Crystals that contain sulfur: bulk modulus and volume per atom

This entry collects bulk modulus and volume per atom for 13 crystals that contain sulfur. None of the values is measured: I calculated all of them in UPET with PET-OMat-S.

| crystal | structure | bulk modulus (GPa) | volume per atom (Å³) |
|---|---|---|---|
| Hg6Te5S | Cm | 34 | 35.178 |
| Li8Te3S | Pm-3m | 30 | 20.993 |
| ZnCu3Se3S | Pm | 67 | 20.525 |
| BeHgS2 | P3m1 | 63 | 20.020 |
| Mg5Se2S3 | Cm | 50 | 24.571 |
| Sn4Te3S | Pm-3m | 37 | 31.043 |
| ZnSn5Se5S | Pm | 19 | 29.475 |
| ZnCd7Te4Se2S2 | Pm | 41 | 31.156 |
| Cu6BiPS8 | F-43m | 66 | 19.154 |
| MgZn4CdSe2S4 | C222 | 59 | 22.752 |
| AlGaInTe2S2 | Pm | 23 | 28.227 |
| MnPtS2 | C2/m | 76 | 18.101 |
| ZrHfSiGeS2 | P-4m2 | 124 | 17.292 |

The volume per atom ranges from 17.292 Å³ for ZrHfSiGeS2 to 35.178 Å³ for Hg6Te5S. A higher bulk modulus mostly goes with a smaller volume per atom in this table. Compare Hg6Te5S and ZnSn5Se5S. Although the bulk modulus of Hg6Te5S (34 GPa) is higher than that of ZnSn5Se5S (19 GPa), the volume per atom of Hg6Te5S (35.178 Å³) is larger than that of ZnSn5Se5S (29.475 Å³). I also find the tendency broken by ZnCd7Te4Se2S2 and Li8Te3S. The bulk modulus of ZnCd7Te4Se2S2 is higher, 41 GPa compared with 30 GPa for Li8Te3S, but its volume per atom is larger, at 31.156 Å³ against 20.993 Å³. Averaged over the 5 crystals that contain tellurium, the volume per atom comes to 29.319 Å³, against 21.486 Å³ for the rest.